The table covers 20 crystals that contain strontium. Each row gives the mean nearest-neighbour distance, bulk modulus and elastic constant C33 as calculated with MACE-MPA-0 in MACE.

```
crystal	mean nearest-neighbour distance (Å)	bulk modulus (GPa)	C33 (GPa)
SrCaBr4 (R-3m)	3.119	30	35.09
Sr2SnBiP2 (P4mm)	2.701	36	47.27
SrZrAl4Pd4 (P4mm)	2.618	92	118.00
SrCuN (P6_3/mmc)	2.377	79	137.79
Ba2SrZr3O9 (P-3m1)	2.289	152	249.76
Sr2NbPbO6 (P4/mmm)	2.236	114	242.77
Sr3Nb2SnO9 (P4/mmm)	2.211	146	287.51
BaSr2Nb3O9 (P4/mmm)	2.208	166	317.33
Sr3Ta2SnO9 (P4/mmm)	2.202	140	271.70
Sr2ZrSnO6 (P4/m)	2.198	140	292.75
BaSrIrO4 (I4mm)	2.190	113	212.18
Sr3HfMoO7 (I4mm)	2.184	129	222.64
Sr3TiNb2O9 (P-3m1)	2.172	170	263.74
BaSrTiNbO6 (P4/nmm)	2.172	164	290.02
SrNb3O6 (R3m)	2.159	146	243.11
Sr2LaIrO6 (R-3)	2.141	115	155.08
SrEuTi2O6 (P4/mmm)	2.132	177	317.22
Sr2TaAlO6 (P4/mmm)	2.107	161	233.72
SrGe2PbO6 (P4/mmm)	2.102	163	242.36
Sr3BAsO3 (P6_3/mmc)	2.065	58	96.21
```

SrEuTi2O6 has the highest bulk modulus in the table at 177 GPa, and SrCaBr4 the lowest bulk modulus at 30 GPa. There is a tendency for the elastic constant C33 to be higher where the bulk modulus is higher.

SrGe2PbO6 has a higher bulk modulus than Sr2ZrSnO6 (163 GPa vs. 140 GPa), yet the elastic constant C33 of SrGe2PbO6 is lower: 242.36 GPa vs. 292.75 GPa. The comparison of Sr2TaAlO6 with Sr3Ta2SnO9 likewise goes against the trend. The bulk modulus of Sr2TaAlO6 is higher (161 GPa vs. 140 GPa), yet the elastic constant C33 of Sr2TaAlO6 is lower (233.72 GPa vs. 271.70 GPa). Of these crystals, 16 contain oxygen. Their mean bulk modulus is 141 GPa, while the others have a mean of 59 GPa.